For 11 crystals that contain sulfur, we worked out the mean nearest-neighbour distance and band gap. The method was r2SCAN-L, and the program was VASP. The table shows the values.

| crystal | structure | mean nearest-neighbour distance (Å) | band gap (eV) |
|---|---|---|---|
| SiS2 | P3_221 | 2.137 | 2.64 |
| ZnBeS2 | R3m | 2.160 | 3.17 |
| Cu2SiS3 | Cmc2_1 | 2.171 | 1.43 |
| Zn2AlAgS4 | I-42m | 2.312 | 2.17 |
| MgS | wurtzite | 2.434 | 3.97 |
| MgS | P6_3mc | 2.435 | 3.96 |
| ScBiS2 | C2/c | 2.610 | 0.00 |
| MgCdS2 | P-3m1 | 2.658 | 1.76 |
| Al4TeS3 | Pm-3m | 2.687 | 0.00 |
| SrSnS3 | cubic perovskite | 2.708 | 0.00 |
| Al2TeS | P4/mmm | 2.759 | 0.00 |

There is a trend in the table. Crystals with a larger band gap tend to have a smaller mean nearest-neighbour distance. MgS (wurtzite) does not fit the trend when compared with SiS2. It has the larger band gap of the two (3.97 eV and 2.64 eV). However, its mean nearest-neighbour distance is larger (2.434 Å and 2.137 Å).